### Crystals of space group P4mm that contain oxygen: band gap and effective electron mass

For 7 crystals of space group P4mm that contain oxygen, the band gap and effective electron mass were calculated with r2SCAN in VASP, and the results are collected below. Before these calculations, the structures were relaxed with PBEsol, which is not the method used for the values themselves. Only the mean atomic mass is not a calculated result. It is obtained from the formula.

```
crystal     mean atomic mass (u)  band gap (eV)  electron mass (mₑ)
SnPbO3                      74.8           1.91               0.278
PbZrO3                      69.3           2.58               0.333
Ba2TiPbO6                   62.6           1.38               0.423
SrZrO3                      45.4           3.95               0.609
CaZrO3                      35.9           4.03               0.680
Ba2HfTiO6                   59.7           2.90               0.699
CaZrTiPbO6                  48.2           2.37               0.836
```

- The band gap ranges from 1.38 eV for Ba2TiPbO6 up to 4.03 eV for CaZrO3.
- Crystals with a higher mean atomic mass tend to have a smaller band gap.
- SnPbO3 and Ba2TiPbO6 provide a counterexample. The mean atomic mass of SnPbO3 is higher (74.8 u against 62.6 u), but the band gap of SnPbO3 is larger (1.91 eV against 1.38 eV).
- The 4 crystals that contain lead have a mean band gap of 2.06 eV, against 3.63 eV for the others.